We calculate the work function and density of states near the Fermi level of 7 films with (111) faces with r2SCAN in the unnamed plane-wave code and collect the values in the table below. A relaxation with PBE provides the crystal structures used here.

```
crystal	crystal structure	film	work function (eV)	DOS within 0.2 eV of the Fermi level (states/eV per atom)
PdSe2(111)	Pa-3	7.3 Å	5.6	0.653
MnPt3(111)	Cu3Au type	9.1 Å	5.1	0.867
FeNi6Pt(111)	–	8 Å, Fe at the surface	5.1	0.758
MnNi6Pt(111)	–	8 Å, Mn at the surface	5.0	0.863
Ni3Pt(111)	–	8 Å, Pt at the surface	4.8	0.946
GaFe3(111)	Cu3Au type	8.4 Å	4.7	0.692
Fe3Ge(111)	Cu3Au type	8.4 Å	4.6	0.716
```

The density of states near the Fermi level ranges from 0.653 states/eV per atom for PdSe2(111) to 0.946 states/eV per atom for Ni3Pt(111). The table reveals no clear link between the density of states near the Fermi level and the work function.